Calculated electron affinity, band gap and mean nearest-neighbour distance for films that contain cadmium

The table lists the electron affinity, band gap and mean nearest-neighbour distance of 10 films that contain cadmium, calculated with LDA in SIESTA 5.4.2.

| crystal | crystal structure | film | electron affinity (eV) | band gap (eV) | mean nearest-neighbour distance (Å) |
|---|---|---|---|---|---|
| CdSnAs2(11-20) | R-3m | 4.0 Å | 4.11 | 1.002 | 2.5235 |
| SrCd2Sb2(10-11) | – | 7 Å, Sr at the surface | 3.71 | 0.632 | 2.9233 |
| CdSe(110) | zinc blende | 6.5 Å | 4.30 | 1.558 | 2.5911 |
| MgCdTe2(11-20) | P3m1 | 6.9 Å | 3.47 | 2.292 | 2.7475 |
| SrCdF4(11-20) | R-3m | 7.9 Å | 2.69 | 4.083 | 2.2796 |
| CdHgS2(11-20) | R3m | 4.1 Å | 3.89 | 1.849 | 2.4392 |
| CdS(110) | zinc blende | 14.4 Å | 4.48 | 1.556 | 2.4725 |
| CdGe2Te3(11-20) | – | 13 Å, Cd at the surface | 4.48 | 0.455 | 2.7841 |
| Cd3Br4F2(100) | I4/mmm | 11.9 Å | 5.11 | 1.790 | 2.3786 |
| BaCd2Sb2(10-11) | – | 7 Å, Ba at the surface | 3.35 | 0.606 | 2.9133 |

The band gap ranges from 0.455 eV for CdGe2Te3(11-20) up to 4.083 eV for SrCdF4(11-20). A larger band gap usually goes with a smaller mean nearest-neighbour distance in this set. Compare MgCdTe2(11-20) and CdS(110). The band gap of MgCdTe2(11-20) is larger, 2.292 eV against 1.556 eV, yet its mean nearest-neighbour distance of 2.7475 Å is larger than the 2.4725 Å of CdS(110).